### Calculated density of states near the Fermi level, volume per atom, density and formation energy for crystals that contain silicon

The following table gathers the density of states near the Fermi level, volume per atom, density and formation energy of 7 crystals that contain silicon. All values come from calculations with PBEsol, carried out in VASP.

| crystal | structure | DOS within 0.2 eV of the Fermi level (states/eV per atom) | volume per atom (Å³) | density (g/cm³) | formation energy (eV/atom) |
|---|---|---|---|---|---|
| Ni2Mo2SiGe3 | Pm | 0.61 | 14.5 | 7.972 | −0.1808 |
| AlPd2Si2 | P-3m1 | 0.40 | 15.3 | 6.405 | −0.4181 |
| Co3Mo3SiGe2 | P-6 | 1.26 | 12.8 | 9.163 | −0.2759 |
| CoPdSi | P6_3/mmc | 0.61 | 12.0 | 8.894 | −0.4883 |
| HfTi2Si3 | Cmmm | 0.52 | 15.1 | 6.569 | −0.5678 |
| LaNi2Si3 | P6/mmm | 0.47 | 14.8 | 6.376 | −0.6924 |
| Si3GeSnC3 | Pm | 0.19 | 15.0 | 4.304 | 0.4351 |

On the whole, crystals with a higher density also tend to have a higher density of states near the Fermi level, although the trend is not without exceptions. AlPd2Si2 is one case that doesn't fit. Its density of 6.405 g/cm³ is higher than the 6.376 g/cm³ of LaNi2Si3. Its density of states near the Fermi level of 0.40 states/eV per atom is lower than the 0.47 states/eV per atom of LaNi2Si3. Of the crystals in the table, Co3Mo3SiGe2 has the highest density of states near the Fermi level, 1.26 states/eV per atom, and Si3GeSnC3 the lowest, 0.19 states/eV per atom.